This table holds calculated gap between filled and empty levels and maximum atomic spin moment for 10 point defects in crystals that contain oxygen. The method was PBEsol, and the program was Quantum ESPRESSO 7.5.

```
crystal      crystal structure                            defect  gap between filled and empty levels (eV)  max. spin moment of an atom (μB)
Al2O3                     C2/m                           16.7% N                                      0.55                              0.54
LiV2O5                    Pnma        Ti-doped, cell of 32 atoms                                      0.16                              0.57
Hf2SiGeO8                I-4m2                           12.5% N                                      0.13                              0.51
LiAl10CuO16               P2/m  F interstitial, cell of 29 atoms                                      0.12                              0.62
CrFeO3                     R-3      Fe vacancy, cell of 39 atoms                                      0.06                              3.42
MnCrO4                  P2_1/m                           6.25% N                                      0.00                              2.39
MgO                  rock salt        Cu-doped, cell of 32 atoms                                      0.00                              0.62
MgAlGaO4                  Imma        Cu-doped, cell of 28 atoms                                      0.00                              0.60
MnMoO4                    P2/c        In-doped, cell of 24 atoms                                      0.00                              3.76
InFe3O6                     R3        Hg-doped, cell of 40 atoms                                      0.00                              3.51
```

The gap between filled and empty levels averages 0.22 eV among the 3 crystals that contain aluminium and 0.05 eV among the rest. Broadly, gap between filled and empty levels falls as maximum atomic spin moment rises. The Fe vacancy in CrFeO3 and Cu-doped MgAlGaO4 go against this tendency. The maximum atomic spin moment of the Fe vacancy in CrFeO3 is 3.42 μB and that of Cu-doped MgAlGaO4 is 0.60 μB, but the gap between filled and empty levels of the Fe vacancy in CrFeO3, 0.06 eV, is larger than that of Cu-doped MgAlGaO4, 0.00 eV.